# Crystals that contain sulfur, with calculated elastic constant C33 and bulk modulus

The table below lists the elastic constant C33 and bulk modulus of 6 crystals that contain sulfur, all calculated with SevenNet-l3i5 in SevenNet 0.13.0.

| crystal | structure | C33 (GPa) | bulk modulus (GPa) |
|---|---|---|---|
| Sn2TeS | P4/mmm | 108.0 | 46.8 |
| Li2TaNbS6 | R-3 | 105.5 | 55.9 |
| HgS | wurtzite | 76.2 | 48.9 |
| AlInS3 | P6_3/mmc | 129.1 | 79.6 |
| CdCS3 | R-3c | 50.3 | 47.2 |
| Mg5TeS4 | I4/m | 109.6 | 65.6 |

Crystals with a higher bulk modulus tend to have a higher elastic constant C33 as well, although the trend is not without exceptions. The trend does not hold for HgS and Sn2TeS. Although the bulk modulus of HgS is higher (48.9 GPa compared with 46.8 GPa), its elastic constant C33 of 76.2 GPa is lower than the 108.0 GPa of Sn2TeS. The elastic constants C33 range from 50.3 GPa for CdCS3 to 129.1 GPa for AlInS3. Although their bulk moduli are almost equal, at 46.8 GPa and 47.2 GPa, Sn2TeS and CdCS3 differ markedly in elastic constant C33: 108.0 GPa against 50.3 GPa.